**Computed density and mean nearest-neighbour distance for a set of crystals that contain palladium**

The table below lists the density and mean nearest-neighbour distance of 10 crystals that contain palladium, calculated with EAM in LAMMPS.

| crystal | density (g/cm³) | mean nearest-neighbour distance (Å) |
|---|---|---|
| FeCo2Pd (Pmmm) | 9.5 | 2.52 |
| CoNiPd (P3m1) | 9.9 | 2.53 |
| CoPd (Cmmm) | 10.4 | 2.58 |
| Co3Ni2Pd5 (Cmmm) | 10.4 | 2.64 |
| CuAgPd2 (Heusler) | 10.7 | 2.68 |
| FeCo2Pd5 (Pm) | 10.8 | 2.60 |
| CoPd3 (C2/c) | 11.2 | 2.66 |
| CoNiPd2Pt2 (P4mm) | 14.7 | 2.61 |
| PdPt (C2/m) | 17.0 | 2.73 |
| PdPt4 (C2/m) | 19.7 | 2.75 |

In the majority of cases, the crystals of larger mean nearest-neighbour distance are also those of higher density. An exception is CuAgPd2. Its mean nearest-neighbour distance (2.68 Å) is larger than that of CoNiPd2Pt2 (2.61 Å), yet its density, 10.7 g/cm³, is lower than the 14.7 g/cm³ of CoNiPd2Pt2. The comparison of Co3Ni2Pd5 with FeCo2Pd5 gives a further exception. With 2.64 Å, the mean nearest-neighbour distance of Co3Ni2Pd5 is larger than the 2.60 Å of FeCo2Pd5, whereas the density of Co3Ni2Pd5, at 10.4 g/cm³, is lower than that of FeCo2Pd5, at 10.8 g/cm³. The mean nearest-neighbour distance ranges from 2.52 Å for FeCo2Pd to 2.75 Å for PdPt4.